This table gives calculated density, bulk modulus and mean nearest-neighbour distance for 11 crystals that contain lithium. The method is PBEsol, and the calculations were done in SIESTA 5.4.2. Unlike the other columns, the mean atomic mass needs no calculation. The formula fixes it.

| crystal | structure | density (g/cm³) | bulk modulus (GPa) | mean atomic mass (u) | mean nearest-neighbour distance (Å) |
|---|---|---|---|---|---|
| Li2LaPb | Heusler | 6.78 | 42.35 | 90.00 | 3.06 |
| LiCdAg2 | Heusler | 8.26 | 80.50 | 83.77 | 2.80 |
| Li2GaAu | F-43m | 7.97 | 72.77 | 70.14 | 2.67 |
| LiZnSb | half-Heusler | 5.19 | 57.36 | 64.69 | 2.72 |
| LiAg3O2 | R-3m | 6.24 | 73.35 | 60.42 | 1.92 |
| LiGaSe2 | I-42d | 4.16 | 38.45 | 58.65 | 2.46 |
| LiTaO3 | P4/mbm | 6.98 | 165.54 | 47.18 | 2.05 |
| Li2AlPd | F-43m | 4.38 | 70.35 | 36.82 | 2.63 |
| LiCl | wurtzite | 1.69 | 23.45 | 21.20 | 2.38 |
| LiMg2 | P6_3/mmc | 1.45 | 30.76 | 18.52 | 3.05 |
| Li3VO4 | I-42m | 2.64 | 65.97 | 16.97 | 1.82 |

The density ranges from 1.45 g/cm³ for LiMg2 to 8.26 g/cm³ for LiCdAg2. The density mostly follows the mean atomic mass. A higher mean atomic mass usually comes with a higher density. Not every crystal fits. LiZnSb has the higher mean atomic mass (64.69 u, against 47.18 u for LiTaO3) but the lower density (5.19 g/cm³, against 6.98 g/cm³). The volume per atom explains the difference. For LiZnSb it is 20.7 Å³, for LiTaO3 it is 11.2 Å³. That is enough to make LiZnSb the less dense crystal, even with its heavier atoms.